# Computed mean nearest-neighbour distance, density and band gap for crystals that contain scandium

Calculated values, LDA in CP2K 2026.2: mean nearest-neighbour distance, density and band gap for 10 crystals that contain scandium, one row per crystal.

| crystal | structure | mean nearest-neighbour distance (Å) | density (g/cm³) | band gap (eV) |
|---|---|---|---|---|
| Sc2Ti2O7 | C2/m | 1.8549 | 3.572 | 3.65 |
| ScAl2GaO6 | P-3m1 | 1.8843 | 4.534 | 3.55 |
| YSc7N8 | P4/mmm | 2.1975 | 4.732 | 0.00 |
| Sc2AlGaN4 | C2/m | 2.1040 | 5.150 | 1.03 |
| ScTi2AgO6 | I-42m | 2.0076 | 5.532 | 1.47 |
| Sc4SbAs3Te4Se8 | R3m | 2.6951 | 5.750 | 0.31 |
| Sc2Ge2Te5 | P3m1 | 2.8314 | 5.937 | 0.00 |
| ScIn3N4 | Pc | 2.1091 | 6.209 | 0.94 |
| YScInN3 | P2/m | 2.2872 | 6.478 | 1.00 |
| ScPb2SbO6 | Imm2 | 2.0601 | 8.485 | 2.66 |

I see a tendency for the mean nearest-neighbour distance to be smaller where the band gap is larger. One exception is Sc4SbAs3Te4Se8: its band gap is larger than that of YSc7N8 (0.31 eV against 0.00 eV), yet its mean nearest-neighbour distance is larger (2.6951 Å against 2.1975 Å). Taking only the 4 crystals that contain oxygen, I get a mean band gap of 2.83 eV. The others give 0.55 eV.